For 17 crystals that contain sulfur, the table gives the effective hole mass, band gap and effective electron mass, as calculated with r2SCAN in GPAW.

| crystal | hole mass (mₑ) | band gap (eV) | electron mass (mₑ) |
|---|---|---|---|
| Cd4TeSe2S (Pmm2) | 0.3 | 0.82 | 0.099 |
| ZnCd5Se4S2 (R3) | 0.3 | 1.32 | 0.120 |
| ZnCd2HgS4 (P3m1) | 0.4 | 1.10 | 0.134 |
| Zn2CdHgS4 (Cm) | 0.4 | 1.32 | 0.149 |
| ZnCd5SeS5 (Cm) | 0.4 | 1.50 | 0.150 |
| MgPb4Se2S3 (Cm) | 0.2 | 0.90 | 0.237 |
| Ga2HgS4 (Ama2) | 0.5 | 1.06 | 0.238 |
| SnS (Cmcm) | 0.1 | 0.44 | 0.241 |
| Mg3CdTeS3 (P3m1) | 0.5 | 1.48 | 0.247 |
| Ag2S (Pn-3m) | 0.6 | 1.90 | 0.360 |
| Cs2AlGaS4 (C2) | 2.1 | 3.80 | 0.396 |
| CdAgAsS3 (Cc) | 1.1 | 1.93 | 0.441 |
| Ga4TeSeS2 (Ama2) | 0.5 | 0.37 | 0.459 |
| In3TlS4 (I-42m) | 0.5 | 0.42 | 0.551 |
| CsS (P-62m) | 2.0 | 1.87 | 0.598 |
| Ca3SeS2 (P-6m2) | 0.7 | 2.33 | 0.610 |
| Rb2B2SeS5 (P2_1) | 1.5 | 2.43 | 1.585 |

In most cases, the crystal with the larger effective hole mass also has the larger effective electron mass. This does not hold for ZnCd2HgS4 and SnS. The effective hole mass of ZnCd2HgS4, 0.4 mₑ, exceeds the 0.1 mₑ of SnS, but the effective electron mass of ZnCd2HgS4 is smaller: 0.134 mₑ against 0.241 mₑ.

Likewise, Cs2AlGaS4 has a larger effective hole mass than Ca3SeS2 (2.1 mₑ compared with 0.7 mₑ), whereas its effective electron mass is smaller (0.396 mₑ compared with 0.610 mₑ). Effective hole mass: maximum 2.1 mₑ (Cs2AlGaS4), minimum 0.1 mₑ (SnS).